Band gap, density and lattice parameter a across crystals of space group Cmm2 that contain tin

The values below are calculated with r2SCAN in the unnamed code and cover the band gap, density and lattice parameter a of 9 crystals of space group Cmm2 that contain tin.

| crystal | band gap (eV) | density (g/cm³) | a (Å) |
|---|---|---|---|
| Ba3Ti2SnO9 | 2.88 | 6.4 | 5.69 |
| SiGe2SnO8 | 2.67 | 6.1 | 6.22 |
| SiGeSn2O8 | 2.34 | 6.3 | 6.39 |
| HfSiGeSnO8 | 2.89 | 7.0 | 6.39 |
| Ti2Sn3O10 | 2.34 | 5.9 | 6.63 |
| SiGe2Sn3C2 | 0.00 | 5.8 | 6.90 |
| Si5Sn2C | 0.00 | 4.0 | 7.62 |
| Si5GeSn2 | 0.40 | 3.9 | 8.09 |
| Si5Sn2Pb | 0.00 | 4.7 | 8.25 |

Crystals with a higher density tend to have a smaller lattice parameter a, although the trend is not strict. HfSiGeSnO8 departs from this trend: its density is higher than that of SiGe2SnO8 (7.0 g/cm³ against 6.1 g/cm³), yet its lattice parameter a is larger (6.39 Å against 6.22 Å). Si5Sn2Pb has the largest lattice parameter a in the table (8.25 Å), and Ba3Ti2SnO9 has the smallest lattice parameter a (5.69 Å).